Calculated values of the maximum shift of a host atom, outward shift of the neighbours, maximum gap near the Fermi level and maximum atomic spin moment are reported here for 7 yttrium vacancies. All calculations were carried out in the unnamed code at the PBEsol level.

```
crystal   crystal structure                                     defect  max. shift of a host atom (Å)  mean outward shift of neighbours (Å)  max. gap near the Fermi level (eV)  max. spin moment of an atom (μB)
YNbO4                  C2/c                Y vacancy, cell of 23 atoms                            0.3                                  0.15                               2.890                               0.5
LaLuY2O6                 Pm  Y vacancy (4-fold site), cell of 29 atoms                            1.1                                  0.39                               3.454                               0.5
YAlO3                  Imma                Y vacancy, cell of 39 atoms                            0.2                                  0.16                               4.526                               0.4
Y2Sc4O9                  R3  Y vacancy (7-fold site), cell of 59 atoms                            0.6                                  0.22                               3.649                               0.4
LaY3O6                 P3m1  Y vacancy (site 2 of 3), cell of 29 atoms                            0.6                                  0.24                               3.999                               0.4
Y2ScAlO6                 R3  Y vacancy (site 2 of 2), cell of 39 atoms                            0.4                                  0.31                               4.694                               0.3
Y2Zr2O7               Fd-3m                Y vacancy, cell of 43 atoms                            0.3                                  0.23                               2.935                               0.2
```

Where the maximum shift of a host atom is larger, the outward shift of the neighbours is mostly larger too. One exception is given by the Y vacancy in Y2Sc4O9, whose maximum shift of a host atom (0.6 Å) is larger than that of the Y vacancy in Y2ScAlO6 (0.4 Å) while its outward shift of the neighbours (0.22 Å) is smaller than that of the Y vacancy in Y2ScAlO6 (0.31 Å). For the Y vacancy in LaLuY2O6 an outward shift of the neighbours of 0.39 Å was obtained, the largest in the set, and for the Y vacancy in YNbO4 one of 0.15 Å, the smallest.